### Minimum direct gaps of crystals of space group C2/m

For 9 crystals of space group C2/m, we worked out the minimum direct gaps. The method was G0W0@PBEsol, and the program was VASP. The table shows the values. Before these calculations, the structures had been relaxed with a different method, r2SCAN. The mean atomic mass is not a calculated result. It follows from the formula.

```
crystal     mean atomic mass (u)  minimum direct gap (eV)
C                           12.0                      5.9
Si3GeO8                     23.7                      6.8
YAl3O6                      26.6                      6.9
Si                          28.1                      1.0
Y2Ti2O7                     35.0                      6.2
Sc2AlIn3N6                  45.4                      3.1
AlGa2Ag3O6                  48.8                      2.3
InCu7O4                     52.0                      0.7
TlCu7O4                     59.4                      0.8
```

Of all the crystals, YAl3O6 has the largest minimum direct gap (6.9 eV). InCu7O4 has the smallest minimum direct gap (0.7 eV). Crystals with a higher mean atomic mass mostly have a smaller minimum direct gap. This is a trend, not a strict rule. YAl3O6 does not fit the trend when compared with C. It has the higher mean atomic mass of the two (26.6 u and 12.0 u). However, its minimum direct gap is larger (6.9 eV and 5.9 eV). Sc2AlIn3N6 and Si do not follow the trend either. The minimum direct gap of Sc2AlIn3N6 (3.1 eV) is larger than the minimum direct gap of Si (1.0 eV). This is even though the mean atomic mass of Sc2AlIn3N6 (45.4 u) is higher than that of Si (28.1 u).